### Calculated ionisation energy and electron affinity of films that contain oxygen

This section collects ionisation energy and electron affinity for 17 films that contain oxygen. All values are my own vdW-DF-cx results from SIESTA 5.4.2. Structural relaxation was done separately, with PBEsol, before these runs.

| crystal | crystal structure | film | ionisation energy (eV) | electron affinity (eV) |
|---|---|---|---|---|
| MgTaNbO6(100) | P-42_1m | 9.5 Å | 7.799 | 5.0 |
| TaPO5(100) | P4/nmm | 16.2 Å | 7.565 | 5.0 |
| CdSnO3(0001) | R-3 | 15.0 Å | 6.339 | 4.9 |
| AlInO3(11-20) | R3c | 7.7 Å | 6.629 | 4.8 |
| SiO2(0001) | P3_221 | 9.1 Å | 8.478 | 4.8 |
| InAgO2(11-20) | R-3m | 6.6 Å | 5.217 | 4.6 |
| Ge2N2O(110) | Cmc2_1 | 19.7 Å | 6.561 | 4.5 |
| In2Ag3BiO6(010) | C2/m | 5.1 Å | 4.832 | 3.7 |
| ZrO2(100) | Pca2_1 | 7.9 Å | 7.133 | 3.6 |
| MgZnO2(010) | C2/m | 7.5 Å | 4.438 | 3.5 |
| HfO2(100) | Pca2_1 | 5.2 Å | 7.329 | 3.2 |
| Na2GaCoO4(010) | C2/m | 7.3 Å | 3.165 | 3.1 |
| HfVO4(001) | P2_1 | 9.9 Å | 2.636 | 2.6 |
| SrMg2CO(11-20) | P3m1 | 3.7 Å | 2.169 | 2.1 |
| Y2SO2(11-20) | P-3m1 | 7.5 Å | 4.324 | 1.8 |
| La2O3(001) | P-3m1 | 12.1 Å | 5.454 | 1.4 |
| Ba2ZrO4(001) | I4/mmm | 20.2 Å | 3.304 | 0.4 |

As a rule, a higher ionisation energy goes with a larger electron affinity in this table, with some exceptions. The tendency does not hold for HfO2(100) and InAgO2(11-20). Although HfO2(100) has the higher ionisation energy, 7.329 eV compared with 5.217 eV, its electron affinity of 3.2 eV is smaller than the 4.6 eV of InAgO2(11-20). SiO2(0001) has the highest ionisation energy in the table, at 8.478 eV, and SrMg2CO(11-20) the lowest, at 2.169 eV.